The table below lists the net spin moment per atom outside the frozen 4f shells and volume per atom of 9 crystals of three elements. I calculated all values with PBE+U in VASP.

```
crystal    structure  net moment per atom, without frozen 4f (μB)  volume per atom (Å³)
Eu3Er2Ga3   P6_3/mcm                                        2.974                 29.34
Gd3Ho2Sn3   P6_3/mcm                                        2.816                 29.07
SmGdSe3         Pnma                                        1.400                 25.89
GdHo2Al2        Pnnm                                        0.000                 25.88
NdVO4       I4_1/amd                                        0.000                 14.98
SmGdCo17         R3m                                        0.946                 12.78
PrVO3           Pnma                                        0.000                 12.47
HoVO3           Pnma                                        0.000                 11.55
Tm2Mn2O7       Fd-3m                                        0.545                 11.15
```

Crystals with a larger volume per atom mostly have a larger net spin moment per atom outside the frozen 4f shells as well. Compare GdHo2Al2 with Tm2Mn2O7. Although GdHo2Al2 has the larger volume per atom, 25.88 Å³ against 11.15 Å³, its net spin moment per atom outside the frozen 4f shells of 0.000 μB is smaller than that of Tm2Mn2O7, 0.545 μB. SmGdSe3 and GdHo2Al2 have nearly the same volume per atom, 25.89 Å³ and 25.88 Å³, but clearly different net spin moments per atom outside the frozen 4f shells: 1.400 μB and 0.000 μB.